## Comparison of crystals of space group Cm by Debye temperature, Young's modulus and Poisson's ratio

Calculated values of Debye temperature, Young's modulus and Poisson's ratio for 11 crystals of space group Cm are collected in the table. All calculations used PET-OMat-S and were run in UPET.

| crystal | elastic Debye temperature (K) | Young's modulus (GPa) | Poisson's ratio |
|---|---|---|---|
| Mo3Si5Ge | 658.0 | 366.63 | 0.18 |
| Ga5InAs2P4 | 352.4 | 101.89 | 0.24 |
| Al3Ga3Bi2SbAs3 | 255.9 | 72.38 | 0.25 |
| SrCa5Li3Pt3 | 190.6 | 33.93 | 0.26 |
| AlGa6In5Sb9As3 | 226.1 | 60.83 | 0.27 |
| GePb3C2 | 217.1 | 76.33 | 0.28 |
| SiSn3Pb2 | 160.8 | 40.95 | 0.30 |
| Ca4IBr7 | 176.8 | 26.40 | 0.32 |
| Mg2ZnHg2Te5 | 161.8 | 36.70 | 0.33 |
| BiAsSe4 | 145.9 | 28.05 | 0.34 |
| Cd6SeS5 | 211.9 | 45.76 | 0.35 |

At the top of the Poisson's ratio scale stands Cd6SeS5 with 0.35, at the bottom Mo3Si5Ge with 0.18. The Poisson's ratio broadly decreases as the Debye temperature increases across the table. One departure from this trend concerns Cd6SeS5 and SiSn3Pb2. Although the Debye temperature of Cd6SeS5 is higher (211.9 K versus 160.8 K), its Poisson's ratio is higher (0.35 versus 0.30).